This table collects the calculated maximum zone-centre phonon frequency without LO shift, formation energy and minimum optical phonon frequency of 8 crystals of three elements. All values come from MACE-MPA-0 calculations carried out in MACE 0.3.16.

```
crystal	max. phonon at Γ, no LO shift (cm⁻¹)	formation energy (eV/atom)	min. optical phonon at Γ (cm⁻¹)
Ti3Nb3C4 (P-3m1)	631	-0.5483	-77.0
Hf3SnS8 (P-4m2)	320	-1.0290	-33.2
NiAu2Pt (P2/m)	188	0.0967	19.7
HfGa2Co2 (I4/mmm)	292	-0.2724	48.1
Gd3InN (Pm-3m)	277	-0.9876	85.7
CoNi2Pd (P3m1)	267	0.0917	88.3
Mg4ReN4 (P-43m)	526	-0.1165	91.4
Sc3AlO6 (R3)	642	-3.5079	202.7
```

Crystals with a higher formation energy tend to have a lower maximum zone-centre phonon frequency without LO shift. The tendency does not hold for Mg4ReN4 and Gd3InN. Here the crystal with the higher formation energy, Mg4ReN4 (−0.1165 eV/atom against −0.9876 eV/atom), has the higher maximum zone-centre phonon frequency without LO shift (526 cm⁻¹ against 277 cm⁻¹). At 0.0967 eV/atom, the formation energy of NiAu2Pt is the highest in the table. The formation energy of Sc3AlO6, at −3.5079 eV/atom, is the lowest. Imaginary phonon frequencies are recorded in the table as negative numbers. Any such value means that the structure is not stable in this form.